Calculated lattice parameter a, effective electron mass and maximum zone-centre phonon frequency without LO shift for crystals of space group P-6m2 that contain nitrogen

Calculations with PBE in Quantum ESPRESSO 7.5 gave lattice parameter a, effective electron mass and maximum zone-centre phonon frequency without LO shift for 6 crystals of space group P-6m2 that contain nitrogen, as tabulated below. Mean atomic mass comes directly from the chemical formula, not from the calculations.

```
crystal,mean atomic mass (u),a (Å),electron mass (mₑ),"max. phonon at Γ, no LO shift (cm⁻¹)"
AlBN2,16,2.90,0.55,1193.4
Be2GaN2Cl,25,2.94,0.67,782.6
Be2InN2Cl,33,3.06,0.26,753.6
YBe2N2Cl,28,3.13,1.06,800.9
GaAlN2,31,3.32,0.20,661.3
YAlN2,36,3.76,0.11,633.1
```

The table shows a tendency for maximum zone-centre phonon frequency without LO shift to be higher where effective electron mass is larger. Compare Be2GaN2Cl and AlBN2: Be2GaN2Cl has the larger effective electron mass (0.67 mₑ, 0.55 mₑ), yet its maximum zone-centre phonon frequency without LO shift of 782.6 cm⁻¹ is lower than that of AlBN2, 1193.4 cm⁻¹. At the top of the effective electron mass range is YBe2N2Cl with 1.06 mₑ. At the bottom is YAlN2 with 0.11 mₑ.